# Density of states near the Fermi level and distance to the site's neighbours in point defects in crystals that contain titanium, calculated values

The table lists density of states near the Fermi level and distance to the site's neighbours for 8 point defects in crystals that contain titanium. All values were calculated with PBEsol in the unnamed plane-wave code.

```
crystal	crystal structure	defect	DOS within 0.4 eV of the Fermi level (states/eV per atom)	mean distance to neighbours (Å)
Ti2Sn	P6_3/mmc	12.5% Sb	0.95	2.899
Ti2Si3Ge	C2	Cu-doped, cell of 36 atoms	0.43	2.630
TiRu	CsCl type	Fe-doped, cell of 32 atoms	0.31	2.607
Ti3WSi8	Amm2	Ge-doped, cell of 36 atoms	0.41	2.533
Ti3Ta3Al2C4	P3m1	16.7% Ag	0.34	2.376
Ti3Nb2CN4	Cm	Ta-doped, cell of 30 atoms	0.40	2.161
Ti4O5	I4/m	W-doped, cell of 36 atoms	0.44	2.109
ZrTiF6	Fm-3m	Hf-doped, cell of 32 atoms	0.47	2.012
```

The highest density of states near the Fermi level is that of Ti2Sn with 12.5% Sb, at 0.95 states/eV per atom. The lowest density of states near the Fermi level is that of Fe-doped TiRu, at 0.31 states/eV per atom. In this table, distance to the site's neighbours and density of states near the Fermi level show no clear relation.